The table below lists the mean nearest-neighbour distance, Debye temperature and bulk modulus of 9 crystals that contain tin, calculated with MACE-MPA-0 in MACE 0.3.16. Unlike the other columns, the mean atomic mass is taken from the formula rather than from the calculations.

| crystal | structure | mean nearest-neighbour distance (Å) | elastic Debye temperature (K) | bulk modulus (GPa) | mean atomic mass (u) |
|---|---|---|---|---|---|
| Ba2Sn3 | Immm | 3.276 | 151.33 | 29 | 126 |
| NiSnSe | P2_13 | 2.491 | 280.71 | 89 | 85 |
| NiCuAg4Sn2 | Pmm2 | 2.802 | 181.59 | 83 | 99 |
| Y4Pt4GeSn3 | P-43m | 2.850 | 168.77 | 62 | 130 |
| Ge4SnPb3 | P-43m | 2.708 | 144.31 | 32 | 129 |
| Ge3SnTe4 | C2/m | 3.024 | 228.03 | 45 | 106 |
| CdSnAs2 | P-4m2 | 2.677 | 165.38 | 46 | 95 |
| SnS2 | Fd-3m | 2.594 | 286.02 | 42 | 61 |
| BaSnO3 | cubic perovskite | 2.265 | 468.32 | 133 | 61 |

Debye temperature and mean atomic mass run roughly against each other: the crystals with a higher Debye temperature mostly have a lower mean atomic mass. A counterexample is given by Y4Pt4GeSn3 and Ba2Sn3. Although Y4Pt4GeSn3 has the higher Debye temperature (168.77 K against 151.33 K), a higher mean atomic mass is obtained for it (130 u against 126 u).

The same is seen when Ge3SnTe4 is compared with CdSnAs2. Although the Debye temperature of Ge3SnTe4 is higher (228.03 K vs. 165.38 K), the mean atomic mass of Ge3SnTe4 is higher, at 106 u compared with 95 u for CdSnAs2. The highest Debye temperature in the table is found for BaSnO3 (468.32 K), and the lowest Debye temperature for Ge4SnPb3 (144.31 K).